## Data on point defects in crystals that contain oxygen: distance to the site's neighbours and maximum gap near the Fermi level

For 17 point defects in crystals that contain oxygen, the distance to the site's neighbours and maximum gap near the Fermi level were calculated with PBEsol using VASP, and the results are given below.

```
crystal    crystal structure                                                            defect  mean distance to neighbours (Å)  max. gap near the Fermi level (eV)
Si2N2O                Cmc2_1                                                          8.33% Ga                           1.8670                                 4.7
Zr3SiO8                P-43m                                        Hf-doped, cell of 48 atoms                           1.9782                                 4.0
KLaO2                   R-3m                                        Hf-doped, cell of 28 atoms                           2.1339                                 3.7
ZnWO4                   P2/c                                        In-doped, cell of 24 atoms                           2.1615                                 2.9
Na2CaOF2              P4/mmm  K-doped, +1% biaxial strain in the (001) plane, cell of 24 atoms                           2.4669                                 2.2
LiTaO3                   R3c                                                           4.17% N                           2.1242                                 2.2
AlInO3                   R32                                        Si-doped, cell of 40 atoms                           1.8363                                 2.2
SiBi12O20                I23                                         H-doped, cell of 33 atoms                           2.2294                                 2.1
BaTiO3      cubic perovskite                                        Nb-doped, cell of 40 atoms                           1.9969                                 1.8
TiSi2GeO8                 Pm                                        Ga-doped, cell of 48 atoms                           1.9438                                 1.5
NiCO3                   R-3c                                        Zn-doped, cell of 40 atoms                           2.0890                                 1.4
WO3                     Cmcm                                                          12.5% Nb                           1.9727                                 1.3
MgZn3O4                I-42m                                        Ga-doped, cell of 32 atoms                           1.8921                                 1.1
LuAgO2                  R-3m                                        Mn-doped, cell of 28 atoms                           1.8671                                 0.8
CsCuO                   Cmcm                                        Pb-doped, cell of 36 atoms                           2.2572                                 0.4
GeSn3O8                 Immm                                        Sb-doped, cell of 24 atoms                           2.0541                                 0.3
Ag2O                P4_2/nnm                    25% N, −0.8% biaxial strain in the (001) plane                           1.9926                                 0.2
```

Sorting the crystals by distance to the site's neighbours reveals no clear pattern in the maximum gap near the Fermi level. At nearly equal distance to the site's neighbours, 1.9782 Å for Hf-doped Zr3SiO8 and 1.9926 Å for Ag2O with 25% N, the two crystals differ clearly in maximum gap near the Fermi level, with 4.0 eV and 0.2 eV. Of all entries, K-doped Na2CaOF2 has the largest distance to the site's neighbours (2.4669 Å) and Si-doped AlInO3 the smallest (1.8363 Å).